Data on density, effective electron mass and effective hole mass for crystals of four elements

Using VASP with r2SCAN, we calculated the density, effective electron mass and effective hole mass of 9 crystals of four elements, and the results are collected in the table.

```
crystal              density (g/cm³)  electron mass (mₑ)  hole mass (mₑ)
MgZn5Se3S3 (P3m1)               4.37                 0.2             0.4
Al3GaSb3As (Pm)                 4.44                 0.2             0.2
Al2Ag2TeSe3 (C2)                5.06                 0.2             0.4
KAg2AsO4 (I-42m)                5.33                 0.3             1.1
Zn2GaAgSe4 (I-42m)              5.45                 0.1             0.3
AlHgNO (Pmma)                   6.73                 0.6             1.2
BaHfAl2O6 (I-42m)               7.25                 1.6             1.0
CaWPb2O6 (I4/m)                 8.61                 0.9             0.8
Ti4CoIr3Sb4 (P-43m)             9.73                 0.7             0.6
```

As a rule, though not always, the entries with a higher density also show a larger effective electron mass. Consider Zn2GaAgSe4 and MgZn5Se3S3. Although the density of Zn2GaAgSe4 is higher (5.45 g/cm³ against 4.37 g/cm³), its effective electron mass is smaller: 0.1 mₑ against 0.2 mₑ. Also against the trend: Ti4CoIr3Sb4 has a higher density than BaHfAl2O6 (9.73 g/cm³ vs. 7.25 g/cm³) but a smaller effective electron mass (0.7 mₑ vs. 1.6 mₑ). Splitting the table, the 3 crystals that contain selenium average 4.96 g/cm³ in density, while the others average 7.02 g/cm³. Ti4CoIr3Sb4 has the highest density in the table, at 9.73 g/cm³, and MgZn5Se3S3 the lowest, at 4.37 g/cm³.